Calculated work function and layer spacing of sheets that contain selenium

Listed below are 6 sheets that contain selenium. For each, the work function and layer spacing were calculated with LDA, using CP2K.

```
crystal      form  work function (eV)  layer spacing (Å)
NiSe     4 layers                4.75             5.1856
Bi3Se4   2 layers                4.76            12.1786
CuSe     3 layers                4.98             6.4050
MoSe2    3 layers                5.18             6.3648
TiSe2    5 layers                5.46             5.8725
ZrTiSe4  2 layers                5.52             5.9420
```

The layer spacing and the work function show no clear relation in this table. Among these crystals, the layer spacing is largest for Bi3Se4 (12.1786 Å). It is smallest for NiSe (5.1856 Å).